Calculated volume per atom, maximum zone-centre phonon frequency without LO shift and band gap for crystals that contain sulfur

Here we look at 15 crystals that contain sulfur. Their volume per atom, maximum zone-centre phonon frequency without LO shift and band gap were calculated with PBEsol, using Quantum ESPRESSO 7.5, and are given in the table.

```
crystal,structure,volume per atom (Å³),"max. phonon at Γ, no LO shift (cm⁻¹)",band gap (eV)
Ba5Se4S,Immm,34.6,192.0,1.84
K4SeS,R-3m,34.4,177.1,2.18
Cd4Te2SeS,R3m,30.3,264.2,0.00
Tl3AsS3,R3m,25.5,343.1,0.67
Ag5PS4Cl2,Amm2,20.5,501.0,1.34
Li2AuAsS4,P-42m,20.4,380.8,0.25
MgS2,R-3m,20.3,509.3,0.90
MgZn2S3,P3m1,20.2,412.8,2.26
ZrHfS4,P4/nbm,19.9,384.4,0.73
ZnSO4,F-43m,19.8,1154.3,4.50
LiYS2,R-3m,19.6,308.0,1.73
KLiH2S2,P-4m2,19.3,2525.3,2.97
PdS,P4_2/mmc,18.5,415.9,0.00
NaHS,P2_1/m,16.6,2508.6,3.13
CuCSN,R3m,16.6,2194.0,2.06
```

LiYS2 (19.6 Å³) and KLiH2S2 (19.3 Å³) hardly differ in volume per atom. Their maximum zone-centre phonon frequencies without LO shift, however, are 308.0 cm⁻¹ and 2525.3 cm⁻¹. Crystals with a larger volume per atom mostly have a lower maximum zone-centre phonon frequency without LO shift. This does not hold for Ag5PS4Cl2 and LiYS2, though: the volume per atom of Ag5PS4Cl2 is larger (20.5 Å³ compared with 19.6 Å³), yet its maximum zone-centre phonon frequency without LO shift is higher than that of LiYS2 (501.0 cm⁻¹ compared with 308.0 cm⁻¹). For the 3 crystals in the table that contain selenium, the mean volume per atom comes to 33.1 Å³. For all the others it is 19.8 Å³.